This table holds calculated values of effective electron mass and minimum direct gap for 6 crystals that contain germanium. The calculations used r2SCAN+D3(BJ) and were run in VASP 6.6.1. All crystals entered the calculations in structures previously relaxed with PBE. No calculation was needed for the mean atomic mass, which follows from the formula.

| crystal | structure | mean atomic mass (u) | electron mass (mₑ) | minimum direct gap (eV) |
|---|---|---|---|---|
| ZnCdGe2O6 | R3 | 41.90 | 0.22 | 2.4 |
| SiGeSn2O8 | P2/m | 38.84 | 0.24 | 1.8 |
| GeO2 | I4/mmm | 34.88 | 0.35 | 3.4 |
| MgGeO3 | C2/m | 28.99 | 0.36 | 3.4 |
| Si3GeO8 | C2/m | 23.74 | 0.43 | 4.3 |
| GeO2 | I-4m2 | 34.88 | 0.52 | 4.2 |

In most pairs of crystals, the one with the larger effective electron mass also has the larger minimum direct gap. Compare SiGeSn2O8 and ZnCdGe2O6: the effective electron mass is 0.24 mₑ for SiGeSn2O8 and 0.22 mₑ for ZnCdGe2O6, while the minimum direct gap is 1.8 eV and 2.4 eV. Against the tendency, the minimum direct gap of SiGeSn2O8 is smaller. No crystal in the table exceeds the effective electron mass of GeO2 (I-4m2), and none falls below that of ZnCdGe2O6.